The table below lists the ionisation energy, band gap and electron affinity of 9 films that contain nitrogen, all calculated with PBE in CP2K 2026.2. Structural relaxation was done separately, with r2SCAN, before any of these values were calculated.

| crystal | crystal structure | film | ionisation energy (eV) | band gap (eV) | electron affinity (eV) |
|---|---|---|---|---|---|
| YN(001) | rock salt | 22.1 Å | 3.19 | 0.1 | 3.0 |
| Sc2AlN3(001) | C2/m | 5.9 Å | 3.33 | 1.8 | 1.5 |
| LuScAlN3(010) | Imm2 | 6.8 Å | 3.58 | 0.7 | 2.9 |
| ScInN2(010) | Pmmn | 6.9 Å | 4.09 | 1.3 | 2.8 |
| YSc2In3N6(100) | C2/m | 7.0 Å | 4.26 | 1.2 | 3.1 |
| YGaIn2N4(010) | Cm | 8.9 Å | 4.37 | 0.7 | 3.7 |
| MgSiN2(11-20) | R-3m | 8.5 Å | 4.82 | 2.5 | 2.3 |
| ScIn2N3(100) | Cmc2_1 | 5.3 Å | 5.14 | 0.8 | 4.3 |
| BaCSNCl(010) | P2_1/m | 9.3 Å | 5.72 | 4.0 | 1.7 |

BaCSNCl(010) has the largest band gap in the table (4.0 eV), and YN(001) has the smallest band gap (0.1 eV). Broadly, the crystals with a larger band gap are the ones with a smaller electron affinity, though there are exceptions. A case that breaks the pattern is ScIn2N3(100). Its band gap is larger than that of YN(001) (0.8 eV vs. 0.1 eV), and still its electron affinity is larger, 4.3 eV against 3.0 eV for YN(001). The same thing happens with YSc2In3N6(100) and LuScAlN3(010). The band gap of YSc2In3N6(100) is larger than that of LuScAlN3(010) (1.2 eV vs. 0.7 eV), yet its electron affinity is larger (3.1 eV vs. 2.9 eV). For the 3 crystals that contain yttrium, the mean band gap is 0.7 eV. For all the others it is 1.9 eV.